The table we put together listed the maximum gap near the Fermi level, change in volume per atom and distance to the site's neighbours of 10 tin-doped crystals, all calculated with PBE in VASP 6.6.1.

```
crystal    crystal structure                                                                defect  max. gap near the Fermi level (eV)  change in volume (%)  mean distance to neighbours (Å)
SiO2                    C2/c                                            Sn-doped, cell of 24 atoms                                3.76                  6.70                           1.9389
AlCuO2              P6_3/mmc                                            Sn-doped, cell of 32 atoms                                1.00                  5.79                           2.0966
Li2AlGaO4             C222_1                                            Sn-doped, cell of 32 atoms                                2.60                  3.40                           2.0894
LuAl2GaO6                 R3                                            Sn-doped, cell of 40 atoms                                2.51                  3.08                           2.2516
Al3InN4                   Pm                                            Sn-doped, cell of 32 atoms                                1.89                  0.68                           2.1176
YSc2InN4              I4/mmm                                            Sn-doped, cell of 32 atoms                                0.95                  0.43                           2.3277
Al2GaInP4                 Pm                                            Sn-doped, cell of 32 atoms                                1.24                  0.40                           2.5578
HfO2                P4_2/nmc  Sn-doped, +0.75% biaxial strain in the (001) plane, cell of 24 atoms                                3.84                  0.21                           2.0308
LuAlO3                   R3m                                            Sn-doped, cell of 35 atoms                                1.77                  0.14                           2.2581
PbS                rock salt                                            Sn-doped, cell of 32 atoms                                0.26                 -0.44                           2.9649
```

The largest distance to the site's neighbours in the table belonged to Sn-doped PbS (2.9649 Å), and the smallest distance to the site's neighbours belonged to Sn-doped SiO2 (1.9389 Å). We saw distance to the site's neighbours run against maximum gap near the Fermi level in the main, so that a larger maximum gap near the Fermi level usually went with a smaller distance to the site's neighbours. An exception we marked was Sn-doped LuAl2GaO6. Its maximum gap near the Fermi level of 2.51 eV was larger than the 1.00 eV of Sn-doped AlCuO2, but its distance to the site's neighbours of 2.2516 Å came out larger than the 2.0966 Å of Sn-doped AlCuO2. Among the 6 crystals that contain oxygen, the average distance to the site's neighbours was 2.1109 Å, against 2.4920 Å among all the others.